This brief covers 9 crystals of three elements. The volume per atom, elastic constant C12 and maximum zone-centre phonon frequency without LO shift in the table come from my MACE-MPA-0 calculations in MACE.

```
crystal            volume per atom (Å³)  C12 (GPa)  max. phonon at Γ, no LO shift (cm⁻¹)
TiCo2Ag (P4/mmm)                  13.29       89.8                                   260
NaLaO2 (I4_1/amd)                 16.59       82.9                                   344
CaTa2Pb2 (P4/nmm)                 25.00      109.9                                   169
TiNb2Ru3 (P-3m1)                  15.57      180.5                                   201
ZnCo3N (Pm-3m)                    10.39      153.3                                   447
Ca3SiO (Pm-3m)                    21.66       32.0                                   336
Mg2TeS (R3m)                      28.71       34.8                                   307
Mg2SeS (R-3m)                     19.24       39.1                                   324
Cu3Ag3Sn2 (P-6m2)                 17.08       62.1                                   163
```

Of all entries, TiNb2Ru3 shows the highest elastic constant C12, 180.5 GPa. At the other end is Ca3SiO, with 32.0 GPa. Where the elastic constant C12 is higher, the volume per atom is usually smaller. Compare CaTa2Pb2 with Cu3Ag3Sn2: CaTa2Pb2 has the higher elastic constant C12 (109.9 GPa versus 62.1 GPa), but a volume per atom (25.00 Å³) that is larger than that of Cu3Ag3Sn2 (17.08 Å³).